Computed band gap and electron affinity of some films that contain silver

For 6 films that contain silver, the following table gives the band gap and electron affinity. All values were calculated with LDA, using CP2K 2026.2. All structures had first been relaxed with PBE, and the calculations were then done on them.

```
crystal             crystal structure    film  band gap (eV)  electron affinity (eV)
Cu3AgO2(0001)                    R-3m   9.4 Å           0.85                     5.0
InAgS2(11-20)                    R-3m   3.8 Å           2.61                     4.0
Ag2O3(010)                       Fdd2  13.0 Å           0.18                     6.9
Ag2O(111)                       Pn-3m   8.3 Å           0.47                     5.2
AgCl(001)                   rock salt  16.8 Å           0.65                     5.3
Cu3Ag2BrCl4(11-20)                R3m   3.9 Å           1.05                     4.2
```

The band gap ranges from 0.18 eV for Ag2O3(010) to 2.61 eV for InAgS2(11-20). There is a tendency for electron affinity and band gap to run in opposite directions: a larger electron affinity generally comes with a smaller band gap. The tendency has exceptions. One is AgCl(001), which has a larger electron affinity than Ag2O(111) (5.3 eV against 5.2 eV) but a band gap of 0.65 eV, larger than the 0.47 eV of Ag2O(111). The mean band gap is 0.50 eV for the 3 crystals that contain oxygen and 1.44 eV for the rest of the table.